### Distance to the site's neighbours, substitution energy and change in volume per atom of point defects in crystals that contain silver

The table below lists the distance to the site's neighbours, substitution energy and change in volume per atom of 9 point defects in crystals that contain silver, all calculated with PBEsol in the unnamed plane-wave code.

```
crystal    crystal structure                      defect  mean distance to neighbours (Å)  substitution energy (eV)  change in volume (%)
AgCSN                   C2/c   B-doped, cell of 32 atoms                             1.27                      0.44                −1.606
TaAgO3                  R-3c  Mo-doped, cell of 40 atoms                             1.95                      3.70                −0.527
AgInTe2                I-42d   P-doped, cell of 32 atoms                             2.46                      0.87                −2.381
ZnAg2SiS4                 Pc  Se-doped, cell of 32 atoms                             2.49                      0.37                 0.915
Ag3BiTe4                C2/m   P-doped, cell of 24 atoms                             2.73                      0.93                −3.287
AgPd2Sn               P4/mmm  Pt-doped, cell of 32 atoms                             2.82                      0.15                 0.111
AgAu3                 I4/mmm  In-doped, cell of 32 atoms                             2.90                     −0.48                 0.618
In2Ag                 I4/mcm  Cd-doped, cell of 24 atoms                             2.97                      0.32                 1.401
CsAgF3                I4/mcm   K-doped, cell of 30 atoms                             3.06                      0.21                −1.533
```

The substitution energy spans from −0.48 eV for In-doped AgAu3 up to 3.70 eV for Mo-doped TaAgO3. There is a general tendency for the substitution energy to be lower where the distance to the site's neighbours is larger, with some exceptions. One pair that goes against the trend is P-doped Ag3BiTe4 and B-doped AgCSN. The distance to the site's neighbours is 2.73 Å for P-doped Ag3BiTe4 and 1.27 Å for B-doped AgCSN, while the substitution energy is 0.93 eV and 0.44 eV, so the substitution energy of P-doped Ag3BiTe4 is higher despite its larger distance to the site's neighbours. The defects are neutral, and their energies refer to atoms exchanged with the pure elements.